### Surface energy, minimum direct gap and electron affinity of films that contain sulfur

The table below lists surface energy, minimum direct gap and electron affinity for 13 films that contain sulfur. All values are calculated, using PBEsol in Quantum ESPRESSO 7.5.

```
crystal            crystal structure    film  surface energy (J/m²)  minimum direct gap (eV)  electron affinity (eV)
KHS(100)                      P2_1/m   8.4 Å                    0.2                    2.997                     1.4
Pb2SeS(100)                   P4/nmm   4.3 Å                    0.3                    1.771                     3.2
Zn4TeSe2S(11-20)                P3m1   8.0 Å                    0.3                    1.988                     3.6
ZnCd4Se3S2(100)                 Imm2   4.2 Å                    0.3                    2.065                     3.8
Pb2TeS(11-20)                   R-3m   8.7 Å                    0.3                    1.140                     3.7
MgZn3CdS5(11-20)                 R3m   3.9 Å                    0.4                    2.725                     3.6
Cd5Se2S3(11-20)                  R3m   6.3 Å                    0.4                    1.609                     4.2
Zn4SeS3(010)                      Cm   7.7 Å                    0.4                    2.538                     3.5
Cd2SeS(11-20)                   R-3m   3.9 Å                    0.4                    0.948                     4.3
Sn2Pb3Se4S(11-20)                R3m   6.4 Å                    0.5                    0.487                     4.0
Sr2MgB2S6(100)                  C2/m  14.5 Å                    0.5                    1.468                     3.0
GaInTeS(100)                  Pmn2_1   6.1 Å                    0.5                    0.458                     4.8
Ba2MgSO6(110)                  Fm-3m   8.2 Å                    1.0                    1.148                     3.9
```

There is a rough inverse trend. A larger minimum direct gap mostly comes with a smaller electron affinity. Sr2MgB2S6(100) and ZnCd4Se3S2(100) are a counterexample. With 2.065 eV against 1.468 eV, ZnCd4Se3S2(100) has the larger minimum direct gap. But its electron affinity is larger: 3.8 eV, against 3.0 eV for Sr2MgB2S6(100).

Likewise for Cd5Se2S3(11-20) and Pb2TeS(11-20). For Cd5Se2S3(11-20) the minimum direct gap is 1.609 eV, for Pb2TeS(11-20) it is 1.140 eV. So Cd5Se2S3(11-20) has the larger minimum direct gap. But the electron affinity of Cd5Se2S3(11-20) (4.2 eV) is larger than that of Pb2TeS(11-20) (3.7 eV). GaInTeS(100) has the smallest minimum direct gap here, 0.458 eV. At the other end is KHS(100), with 2.997 eV.